Below are 8 sheets that contain tungsten. Their mean nearest-neighbour distance and energy above the bulk were calculated with PET-OMat-S+D3(BJ). The program was UPET 0.3.1.

```
crystal,form,mean nearest-neighbour distance (Å),energy above the bulk (J/m²)
WMoO4,2 layers,2.0467,0.409
W3TeS5,single layer,2.4416,0.512
WMoSeS3,single layer,2.4228,0.516
WMoTe2S2,single layer,2.5067,0.518
WMoS4,2 layers,2.4024,0.524
W2MoSe3S3,2 layers,2.4448,0.537
WMoSe4,2 layers,2.5311,0.570
WMoTe4,2 layers,2.7193,0.603
```

The energy above the bulk ranges from 0.409 J/m² for WMoO4 to 0.603 J/m² for WMoTe4. As a rule, a higher energy above the bulk goes with a larger mean nearest-neighbour distance in this table. The tendency does not hold for WMoS4 and W3TeS5. The energy above the bulk of WMoS4 is 0.524 J/m², that of W3TeS5 is 0.512 J/m². The mean nearest-neighbour distance of WMoS4 is 2.4024 Å, that of W3TeS5 is 2.4416 Å, so it is smaller for WMoS4.